Using SIESTA at the PBEsol level, we have calculated the net spin moment per atom and density of states near the Fermi level of 6 crystals of space group Pmn2_1, and the table below sets them side by side. The geometries entering these calculations come from a prior relaxation with PBE. Only the mean atomic mass stands apart from the calculated values, because it is determined by the formula.

```
crystal   net moment per atom (μB)  mean atomic mass (u)  DOS within 0.2 eV of the Fermi level (states/eV per atom)
Mn2AlBi                        1.5                  86.5                                                       1.08
CoAgSnSb                       0.1                 101.8                                                       0.66
InCoAgSb                       0.1                 100.8                                                       0.62
FeCoB2                         0.3                  34.1                                                       0.60
MgCoAgSb                       0.0                  78.2                                                       0.60
MnCoB2                         0.5                  33.9                                                       0.51
```

- The density of states near the Fermi level ranges from 0.51 states/eV per atom for MnCoB2 up to 1.08 states/eV per atom for Mn2AlBi.
- In most cases, a crystal with a higher density of states near the Fermi level also has a higher mean atomic mass, though this should be read as a tendency rather than a strict rule.
- Looking closely, Mn2AlBi and CoAgSnSb do not fit the pattern. The density of states near the Fermi level is 1.08 states/eV per atom for Mn2AlBi and 0.66 states/eV per atom for CoAgSnSb, while the mean atomic mass is 86.5 u for Mn2AlBi and 101.8 u for CoAgSnSb, so the mean atomic mass of Mn2AlBi is lower.